Here are calculated values for 7 crystals of space group Fm-3m, covering density and volume per atom, obtained with MACE-MPA-0 using MACE 0.3.16. The mean atomic mass is included for reference and follows from the formula, not from any calculation.

```json
[
  {"crystal": "Ni7Pt", "mean atomic mass (u)": 75.74, "density (g/cm³)": 10.8, "volume per atom (Å³)": 11.6},
  {"crystal": "Cr6Cu2CN", "mean atomic mass (u)": 46.51, "density (g/cm³)": 7.1, "volume per atom (Å³)": 10.9},
  {"crystal": "Sr2HfGeO6", "mean atomic mass (u)": 52.24, "density (g/cm³)": 6.9, "volume per atom (Å³)": 12.6},
  {"crystal": "Cs2InCuBr6", "mean atomic mass (u)": 92.36, "density (g/cm³)": 4.7, "volume per atom (Å³)": 32.9},
  {"crystal": "Na2SnCl6", "mean atomic mass (u)": 41.93, "density (g/cm³)": 2.5, "volume per atom (Å³)": 27.7},
  {"crystal": "Sr7Ca", "mean atomic mass (u)": 81.68, "density (g/cm³)": 2.5, "volume per atom (Å³)": 53.4},
  {"crystal": "Li3YBr6", "mean atomic mass (u)": 58.91, "density (g/cm³)": 2.9, "volume per atom (Å³)": 33.2}
]
```

The volume per atom is largest for Sr7Ca, at 53.4 Å³, and smallest for Cr6Cu2CN, at 10.9 Å³. There is a general tendency for the volume per atom to be smaller where the density is higher, with some exceptions.

This does not hold for Li3YBr6 and Na2SnCl6: the density of Li3YBr6 is higher (2.9 g/cm³ compared with 2.5 g/cm³), but its volume per atom is larger, 33.2 Å³ against 27.7 Å³. What makes Li3YBr6 the denser crystal, despite its larger volume per atom, is its mean atomic mass of 58.91 u, compared with 41.93 u for Na2SnCl6. Since density is mean atomic mass over volume per atom, the heavier atoms are the reason.